This table gives calculated values of the maximum zone-centre phonon frequency without LO shift and band gap for 6 crystals of space group I4/mmm that contain nitrogen. The calculations were carried out with PBE in SIESTA.

```
crystal  max. phonon at Γ, no LO shift (cm⁻¹)  band gap (eV)
CsN2                                     1836          0.000
BaN2                                     1489          0.000
SrN2                                     1480          0.000
Sr2ZnN2                                   635          0.640
Sc2GaN3                                   619          0.459
Lu2InN3                                   523          0.571
```

The maximum zone-centre phonon frequency without LO shift and the band gap tend to move in opposite directions: most crystals with a higher maximum zone-centre phonon frequency without LO shift have a smaller band gap. The comparison of Sr2ZnN2 with Sc2GaN3 runs against this pattern. Although Sr2ZnN2 has a higher maximum zone-centre phonon frequency without LO shift (635 cm⁻¹ versus 619 cm⁻¹), its band gap of 0.640 eV is larger than that of Sc2GaN3 (0.459 eV). The highest maximum zone-centre phonon frequency without LO shift in the table belongs to CsN2 (1836 cm⁻¹), while Lu2InN3 has the lowest (523 cm⁻¹).